Listed below are 6 films that contain niobium and their net spin moment per atom and mean nearest-neighbour distance, each computed in GPAW with PBE.

| crystal | crystal structure | film | net moment per atom (μB) | mean nearest-neighbour distance (Å) |
|---|---|---|---|---|
| Nb3Mn2(110) | – | 12 Å, Mn at the surface | 1.385 | 2.67 |
| NbMn2Al(110) | Heusler | 4.2 Å | 0.862 | 2.47 |
| NbMn(010) | Cmmm | 11.3 Å | 0.421 | 2.57 |
| NbMnB2(010) | Amm2 | 6.4 Å | 0.382 | 1.97 |
| NbVO4(100) | Imm2 | 8.0 Å | 0.333 | 1.85 |
| TiNbO4(100) | I-4m2 | 3.9 Å | 0.000 | 1.88 |

In general, the mean nearest-neighbour distance is larger where the net spin moment per atom is larger. Compare NbMn2Al(110) and NbMn(010): the net spin moment per atom is larger for NbMn2Al(110) (0.862 μB against 0.421 μB), whereas the mean nearest-neighbour distance of NbMn2Al(110) is smaller (2.47 Å against 2.57 Å). This does not follow the tendency. The mean nearest-neighbour distances range from 1.85 Å for NbVO4(100) to 2.67 Å for Nb3Mn2(110).